Calculated work function and surface energy of films with (11-20) faces

For 10 films with (11-20) faces, the work function and surface energy were calculated in GPAW with LDA, and the table collects the results.

| crystal | crystal structure | film | work function (eV) | surface energy (J/m²) |
|---|---|---|---|---|
| B2PN(11-20) | R3m | 4.3 Å | 5.71 | 1.279 |
| B2SbAs(11-20) | R3m | 5.3 Å | 5.49 | 1.544 |
| ZnPd(11-20) | R-3m | 4.2 Å | 4.75 | 1.734 |
| WN(11-20) | WC type | 4.3 Å | 4.68 | 2.429 |
| ZnCu(11-20) | R-3m | 6.5 Å | 4.66 | 1.704 |
| MgB2(11-20) | P6/mmm | 9.1 Å | 4.66 | 2.742 |
| Sn2AsI(11-20) | R-3m | 6.4 Å | 4.56 | 0.510 |
| WMoN2(11-20) | P3m1 | 4.2 Å | 4.40 | 2.922 |
| CaMn2AsP(11-20) | P3m1 | 3.7 Å | 4.03 | 1.428 |
| Li5InTl(11-20) | R3m | 6.8 Å | 3.89 | 0.809 |

The smallest work function in the table belonged to Li5InTl(11-20) (3.89 eV), the largest to B2PN(11-20) (5.71 eV). The values showed no evident connection between surface energy and work function. For the crystals that contain boron, 3 in all, the mean work function came to 5.29 eV. The others averaged 4.42 eV.